The table lists the mean nearest-neighbour distance and surface energy of 11 films that contain gallium, calculated with SevenNet-l3i5 in SevenNet.

\begin{tabular}{lrrrr}
\hline
crystal & crystal structure & film & mean nearest-neighbour distance (Å) & surface energy (J/m²) \\
\hline
AlGa2N3(11-20) & P3m1 & 6.4 Å & 1.8710 & 1.837 \\
Sc3GaIn2N6(100) & C2/m & 14.5 Å & 2.1480 & 1.493 \\
Ga5AsP4(010) & Cm & 7.8 Å & 2.3542 & 0.666 \\
Al2Ga3As4P(11-20) & R3m & 6.0 Å & 2.4286 & 0.664 \\
Ga3InAs2P2(010) & Cm & 6.0 Å & 2.4104 & 0.625 \\
Al3Ga2(010) & C2/m & 8.8 Å & 2.7643 & 0.523 \\
AlGaSbP(11-20) & R3m & 4.2 Å & 2.4003 & 0.411 \\
AgGaS2(110) & I-42d & 10.0 Å & 2.3313 & 0.351 \\
GaCuSe2(110) & I-42d & 5.9 Å & 2.3885 & 0.321 \\
GaInSbN(11-20) & R3m & 7.8 Å & 2.1430 & 0.262 \\
Li2Ga2Se3S(010) & Cm & 5.9 Å & 2.3573 & 0.246 \\
\hline
\end{tabular}

Across these crystals, the surface energy does not follow the mean nearest-neighbour distance in any evident way. Sc3GaIn2N6(100) (mean nearest-neighbour distance 2.1480 Å, surface energy 1.493 J/m²) and GaInSbN(11-20) (mean nearest-neighbour distance 2.1430 Å, surface energy 0.262 J/m²) match in mean nearest-neighbour distance but not in surface energy.